## Crystals that contain lanthanum: elastic constant C11, Poisson's ratio, elastic constant C12 and density

Below are 6 crystals that contain lanthanum. For each, the table gives elastic constant C11, Poisson's ratio, elastic constant C12 and density, calculated with PBE in SIESTA.

| crystal | structure | C11 (GPa) | Poisson's ratio | C12 (GPa) | density (g/cm³) |
|---|---|---|---|---|---|
| Li2LaAl | Heusler | 69.7 | 0.2312 | 26 | 3.461 |
| LaHg | CsCl type | 71.0 | 0.3648 | 55 | 9.649 |
| La3AlP | Pm-3m | 126.5 | 0.2544 | 9 | 4.524 |
| LaTe | rock salt | 143.5 | 0.3432 | 15 | 6.443 |
| La3In | Cu3Au type | 57.5 | 0.2957 | 32 | 6.639 |
| LaPt2 | cubic Laves | 221.2 | 0.3091 | 120 | 14.529 |

At the top of the range is LaPt2, with the highest density: 14.529 g/cm³. At the bottom is Li2LaAl, with 3.461 g/cm³. As a rule, a higher density goes with a higher elastic constant C12. Some crystals may not follow it. Not every crystal fits. La3AlP has a higher density than Li2LaAl (4.524 g/cm³ against 3.461 g/cm³), but a lower elastic constant C12 (9 GPa against 26 GPa). With PBE, volumes tend to be slightly too large. The densities are then slightly too low.